The table below lists the density of states near the Fermi level and mean nearest-neighbour distance of 10 films that contain antimony, calculated with LDA in CP2K.

```
crystal             crystal structure                     film  DOS within 0.2 eV of the Fermi level (states/eV per atom)  mean nearest-neighbour distance (Å)
GeSb(001)                   rock salt                   14.3 Å                                                      0.442                               2.7544
NiSb2(010)                       Pnnm                   12.7 Å                                                      0.527                               2.4784
In2SbP(100)                         –   12 Å, P at the surface                                                      0.508                               2.7992
ZrGeSb(101)                    P4/nmm                    6.9 Å                                                      0.445                               2.7521
SnSb2(111)                          –   8 Å, Sb at the surface                                                      0.661                               3.2706
InSb(100)                           –  12 Å, Sb at the surface                                                      0.366                               3.0023
NiCuSb2(10-10)                  P-3m1                   10.5 Å                                                      0.462                               2.5007
Ni3Sn2Sb2(001)                   C2/m                   15.3 Å                                                      0.501                               2.5295
GeSb2Te2Se2(10-11)               R-3m                    3.5 Å                                                      0.459                               2.7356
GeSb2Te4(10-11)                  R-3m                    3.8 Å                                                      0.491                               2.8792
```

At 3.2706 Å, the mean nearest-neighbour distance of SnSb2(111) is the largest in the set. At the other end, NiSb2(010) has a mean nearest-neighbour distance of 2.4784 Å. There is no obvious connection between the mean nearest-neighbour distance and the density of states near the Fermi level of these crystals.